# Computed effective hole mass and band gap across crystals that contain caesium

Listed below are the effective hole mass and band gap of 11 crystals that contain caesium. The numbers come from calculations with PBE as the method and VASP as the code. Lattice and atomic positions were taken from an earlier relaxation carried out with PBEsol.

```
crystal       structure  hole mass (mₑ)  band gap (eV)
CsRbGe2I6        P4/mmm            0.04          0.362
Cs2Pb2Br3Cl3       Pmmm            0.17          1.598
Cs2PdC2           P-3m1            0.60          1.649
CsRbScTlCl6       F-43m            0.65          3.281
Cs2ZrI3Cl3          R3m            0.71          2.069
Cs3RbI3Cl          R-3m            0.79          3.814
CsCl          CsCl type            1.30          5.352
CsLiTa2O6          Pmm2            1.46          2.798
CsRbO2             Imm2            1.83          1.853
CsScCl4        P4_2/nmc            2.03          4.619
CsGeCl3          P2_1/m            2.44          3.752
```

No crystal here exceeds CsCl in band gap, which reaches 5.352 eV, and none falls below CsRbGe2I6, which comes to 0.362 eV. The effective hole mass and the band gap move mostly in the same direction: a larger effective hole mass usually goes with a larger band gap. Compare CsRbO2 with CsRbScTlCl6: although CsRbO2 has the larger effective hole mass, 1.83 mₑ as opposed to 0.65 mₑ, its band gap (1.853 eV) is smaller than that of CsRbScTlCl6 (3.281 eV).